Results for crystals that contain indium: band gaps

We calculate the band gaps of 11 crystals that contain indium with PBE+D3(BJ), using VASP, and collect the results in the table below. The structures come from a prior relaxation with PBE. The mean atomic mass does not come from the calculations. It follows from the formula.

```
crystal             mean atomic mass (u)  band gap (eV)
AlGaIn4Sb3As3 (Cm)                  95.5           0.00
GaInAs2 (R3m)                       83.6           0.00
InAgAu3 (P3m1)                     162.7           0.00
InAu3 (Pmmn)                       176.4           0.00
GaIn2BP4 (Pm)                       54.3           0.21
InAgO2 (R-3m)                       63.7           0.22
AlIn2N3 (Cmc2_1)                    49.8           0.52
Al3InB2As4P2 (C2)                   48.3           0.74
Al2Ga2InAs2P3 (Cm)                  55.1           1.09
InAlN2 (Pna2_1)                     42.5           1.53
Al2GaInP4 (Cm)                      45.3           1.56
```

The table shows a tendency for the band gap to decrease as the mean atomic mass increases. Al2Ga2InAs2P3 departs from this tendency. Its mean atomic mass is higher than that of AlIn2N3 (55.1 u against 49.8 u), but its band gap is larger (1.09 eV against 0.52 eV). Averaging over the 6 crystals that contain aluminium, we obtain a band gap of 0.91 eV. The remaining crystals average 0.09 eV.